We calculated the minimum direct gaps of 14 crystals of three elements with r2SCAN, running the calculations in Quantum ESPRESSO. The table gathers the results. The geometry of each crystal comes from an earlier relaxation with PBE, a separate method. Note the difference in origin: the mean atomic mass follows from the formula, not from the calculations.

| crystal | structure | minimum direct gap (eV) | mean atomic mass (u) |
|---|---|---|---|
| K2AuP | Cmcm | 1.13 | 76.53 |
| Mg3Zn5O8 | C2 | 2.16 | 32.99 |
| Ba2HfS4 | I4/mmm | 1.17 | 83.06 |
| ZrHfO4 | Cmmm | 4.18 | 55.62 |
| Mg3Zn5O8 | Amm2 | 2.16 | 32.99 |
| Mg2SiO4 | I4/mmm | 5.04 | 20.10 |
| HfSiO4 | F-43m | 5.36 | 45.10 |
| MgZnO2 | Pmn2_1 | 2.31 | 30.42 |
| MgZn3S4 | Pmm2 | 2.79 | 43.59 |
| ZrZnO3 | R3c | 4.21 | 40.92 |
| ZrHfO4 | P-4m2 | 4.79 | 55.62 |
| KSrBr3 | P4/mbm | 4.51 | 73.29 |
| ZrMnO3 | R3c | 3.33 | 38.83 |
| WMoO6 | P4mm | 0.35 | 46.97 |

Plotting mean atomic mass against minimum direct gap for these crystals would give no clear trend. Splitting the table helps here. Crystals that contain zirconium, 4 in all, average 4.13 eV in minimum direct gap, and the rest average 2.70 eV.